The table below collects the density and mean nearest-neighbour distance for 10 crystals of space group P-6m2, computed with r2SCAN in VASP 6.6.1. Mean atomic mass is different: there is no calculation behind it, just the chemical formula.

| crystal | density (g/cm³) | mean nearest-neighbour distance (Å) | mean atomic mass (u) |
|---|---|---|---|
| HfWN2 | 14.87 | 2.1965 | 98 |
| AlCo6P4 | 6.94 | 2.2416 | 46 |
| LaLuO3 | 6.00 | 2.3034 | 72 |
| Si5Ge | 2.88 | 2.3635 | 36 |
| HfCo6Si2Ge4 | 9.03 | 2.3903 | 68 |
| Pt4Si3Ge3 | 10.68 | 2.5056 | 108 |
| Ca2Sc2As2C | 3.37 | 2.6024 | 47 |
| PdRu | 12.08 | 2.6639 | 104 |
| Y4Sb2S3 | 4.64 | 2.8148 | 77 |
| SnPb | 7.02 | 2.8932 | 163 |

Nothing in the table has a density above that of HfWN2, 14.87 g/cm³, or below that of Si5Ge, 2.88 g/cm³. Broadly, crystals with a higher mean atomic mass also have a higher density, though not every pair follows this. Not every pair fits. With 163 u, SnPb has a higher mean atomic mass than HfWN2 (98 u), and still its density of 7.02 g/cm³ is lower than that of HfWN2, 14.87 g/cm³. Here SnPb has the heavier atoms, yet it is less dense than HfWN2. The reason is space: each atom of SnPb occupies 38.566 Å³, compared with 10.894 Å³ for HfWN2. Since density is mean atomic mass divided by volume per atom, that settles it. Look also at Y4Sb2S3 and AlCo6P4. With 77 u against 46 u, Y4Sb2S3 has the higher mean atomic mass, but its density of 4.64 g/cm³ is lower than the 6.94 g/cm³ of AlCo6P4, so this pair breaks the tendency as well. Because density is mean atomic mass over volume per atom, heavier atoms can be offset by more space. That is what happens for Y4Sb2S3: its volume per atom is 27.626 Å³, against 10.975 Å³ for AlCo6P4, so it is the less dense of the two.